Below are PBEsol values of volume per atom, density of states near the Fermi level, formation energy and maximum atomic spin moment for 6 crystals that contain gadolinium, obtained with VASP 6.6.1.

| crystal | structure | volume per atom (Å³) | DOS within 0.2 eV of the Fermi level (states/eV per atom) | formation energy (eV/atom) | max. spin moment of an atom (μB) |
|---|---|---|---|---|---|
| GdMgFe4 | F-43m | 14.32 | 1.150 | 0.03 | 6.696 |
| LiGdAg2 | P4/mmm | 20.65 | 0.710 | -0.14 | 6.905 |
| GdCu5 | P6/mmm | 14.45 | 0.587 | -0.17 | 6.824 |
| GdNiSi | P4/nmm | 17.47 | 0.813 | -0.82 | 6.900 |
| GdN | rock salt | 14.93 | 0.058 | -1.76 | 6.810 |
| GdFePO | P4/nmm | 14.35 | 0.412 | -2.07 | 6.759 |

Extremes of maximum atomic spin moment: LiGdAg2 at 6.905 μB and GdMgFe4 at 6.696 μB. Volume per atom and maximum atomic spin moment tend to increase together across the table. One departure: GdN exceeds GdCu5 in volume per atom (14.93 Å³ against 14.45 Å³), while its maximum atomic spin moment of 6.810 μB is smaller than the 6.824 μB of GdCu5.